Germanium vacancies, calculated outward shift of the neighbours and defect formation energy

Listed below are 14 germanium vacancies together with their outward shift of the neighbours and defect formation energy. All values were calculated with PBE using GPAW 26.7.0.

| crystal | crystal structure | defect | mean outward shift of neighbours (Å) | defect formation energy (eV) |
|---|---|---|---|---|
| Si2GeSn | Cm | Ge vacancy (next to 2 Ge and 2 Si), cell of 35 atoms | -0.35 | 2.59 |
| NaAlGe | P4/nmm | Ge vacancy, cell of 23 atoms | -0.08 | 1.38 |
| SiGe7 | Pmm2 | Ge vacancy (site 5 of 5), cell of 31 atoms | -0.19 | 3.03 |
| SiGe | Cm | Ge vacancy (site 2 of 4), cell of 31 atoms | -0.28 | 2.57 |
| Ge3C | P-4m2 | Ge vacancy (next to 2 C and 2 Ge), cell of 31 atoms | -0.10 | 0.80 |
| Si7Ge | R3m | Ge vacancy, cell of 31 atoms | -0.14 | 3.16 |
| SiGe2 | Imm2 | Ge vacancy (next to 1 Ge and 3 Si), cell of 29 atoms | -0.27 | 3.27 |
| Ge5SnN8 | F-43m | Ge vacancy (6-fold site), cell of 27 atoms | 0.15 | 7.40 |
| Ge | P6_3/mmc | Ge vacancy (site 2 of 2), cell of 31 atoms | -0.15 | 2.17 |
| Si8Ge3Sn | P3m1 | Ge vacancy (site 3 of 3), cell of 35 atoms | -0.34 | 3.07 |
| SiGe15 | P3m1 | Ge vacancy (site 6 of 15), cell of 47 atoms | -0.33 | 2.43 |
| Ti2SiGe | Pmmm | Ge vacancy, cell of 31 atoms | -0.04 | 2.02 |
| SiGe5N8 | I-4 | Ge vacancy (site 1 of 2), cell of 27 atoms | -0.04 | 7.61 |
| Si9Ge5 | Cm | Ge vacancy (site 1 of 5), cell of 27 atoms | -0.38 | 3.33 |

The outward shift of the neighbours of the Ge vacancy in Ge5SnN8, 0.15 Å, is the largest value in the table. At the other end, -0.38 Å is obtained for the Ge vacancy in Si9Ge5. In this table, defect formation energy and outward shift of the neighbours do not appear to be related in any clear way. Only neutral defects are considered, and atoms are taken to be exchanged with the pure elements in the energies given.